Crystals of space group P-4m2: elastic constant C33, volume per atom and heat capacity at 300 K

The table lists the calculated elastic constant C33, volume per atom and heat capacity at 300 K of 9 crystals of space group P-4m2, obtained with PET-OMAD-S in UPET 0.3.1.

```
crystal,C33 (GPa),volume per atom (Å³),isobaric heat capacity at 300 K (J/(K·mol of atoms))
Zn4Se3S,90,21.5,23.52
AlBN2,496,8.1,13.17
MgCd3Te4,48,34.0,24.21
In2PN,125,20.0,21.51
InBN2,417,9.9,16.18
GaBN2,492,8.4,14.27
ZnCdTe2,59,31.0,24.31
Si3Sn,105,23.2,21.46
TaSiC2,319,12.2,16.69
```

Of the crystals listed, AlBN2 has the highest elastic constant C33 (496 GPa) and MgCd3Te4 the lowest elastic constant C33 (48 GPa). The volume per atom broadly runs against the elastic constant C33: crystals whose elastic constant C33 is higher mostly have a smaller volume per atom. Si3Sn departs from this: its elastic constant C33 is higher than that of Zn4Se3S (105 GPa against 90 GPa), yet its volume per atom is larger (23.2 Å³ against 21.5 Å³).